**Crystals that contain nitrogen compared by formation energy, Fermi velocity and maximum zone-centre phonon frequency without LO shift**

Calculations with HSE06 in the unnamed code provided the formation energy, Fermi velocity and maximum zone-centre phonon frequency without LO shift of 13 crystals that contain nitrogen, which are summarized in the table below. Only the mean atomic mass is not a calculated quantity here. It is fixed by the formula.

```
crystal            mean atomic mass (u)  formation energy (eV/atom)  mean Fermi velocity (×10⁵ m/s)  max. phonon at Γ, no LO shift (cm⁻¹)
NbGaN2 (P3m1)                     47.66                     −0.4332                           4.517                                633.54
HfTi2N (Cmmm)                     72.06                     −1.0954                           4.948                                654.80
WMoN2 (P3m1)                      76.95                      0.0145                           4.087                                756.67
Hf2N (CdI2 type)                 123.66                     −1.2934                           4.140                                510.00
CoN (zinc blende)                 36.47                      0.6352                           5.904                                682.74
Na3N (ReO3 type)                  20.74                      0.3332                           1.261                                388.20
Hf2AlN (R-3m)                     99.49                     −1.0604                           6.283                                545.84
NbVN2 (P3m1)                      42.97                     −0.8239                           4.216                                680.82
ScZrN2 (R-3m)                     41.05                     −2.0008                           9.162                                593.44
AlWN2 (P3m1)                      59.71                     −0.5698                           2.795                                801.54
HfW2N (Cmmm)                     140.04                     −0.2760                           4.206                                602.13
Hf2TiN (Cmmm)                    104.71                     −0.8343                           4.443                                680.80
NiN (zinc blende)                 36.35                      0.8600                           7.053                                560.43
```

For these crystals, knowing the Fermi velocity says little about the mean atomic mass. Although NbVN2 and HfW2N are very close in Fermi velocity, at 4.216 ×10⁵ m/s and 4.206 ×10⁵ m/s, their values of the mean atomic mass, 42.97 u and 140.04 u, are clearly apart. The Fermi velocity ranges from 1.261 ×10⁵ m/s for Na3N to 9.162 ×10⁵ m/s for ScZrN2.